Calculated net spin moment per atom and density of states near the Fermi level of 15 films that contain gallium are collected in the table. All values were obtained with PBEsol in VASP 6.6.1.

| crystal | crystal structure | film | net moment per atom (μB) | DOS within 0.2 eV of the Fermi level (states/eV per atom) |
|---|---|---|---|---|
| GaMo4Se8(001) | F-43m | 10.1 Å | 0.051 | 0.39 |
| Mn2Ga5(100) | P4/mbm | 8.7 Å | 0.678 | 0.47 |
| Mn2AlGaGe2(001) | – | 12 Å, Ga at the surface | 0.738 | 0.52 |
| Mn2GaB(010) | Pmn2_1 | 6.5 Å | 1.074 | 0.56 |
| ScMnGa2Ni4(100) | – | 8 Å, Sc at the surface | 0.457 | 0.64 |
| V2Ga4In(100) | – | 9 Å, In at the surface | 0.158 | 0.67 |
| HfGaCo2(110) | – | 9 Å, Ga at the surface | 0.268 | 0.76 |
| MnGa(110) | P4/mmm | 7.6 Å | 1.305 | 0.79 |
| MnGaFeAs(001) | P2_1 | 14.1 Å | 0.941 | 0.80 |
| GaFe6Sn(0001) | – | 8 Å, Ga at the surface | 1.696 | 0.83 |
| Ti2GaIn4(100) | – | 10 Å, Ga at the surface | 0.144 | 0.88 |
| MnGaCo2(110) | Heusler | 8.0 Å | 1.100 | 0.98 |
| Y5Mn5Al3Ga2(100) | – | 10 Å, Ga at the surface | 0.841 | 1.00 |
| MnGa2Ni4Re(100) | – | 8 Å, Re at the surface | 0.575 | 1.03 |
| GaNi3(111) | Cu3Au type | 6.1 Å | 0.194 | 1.09 |

Values of the net spin moment per atom lie between 0.051 μB, for GaMo4Se8(001), and 1.696 μB, for GaFe6Sn(0001). Across these crystals, the net spin moment per atom does not follow the density of states near the Fermi level in any clear way. The mean net spin moment per atom is 0.857 μB among the 9 crystals that contain manganese and 0.418 μB among the rest.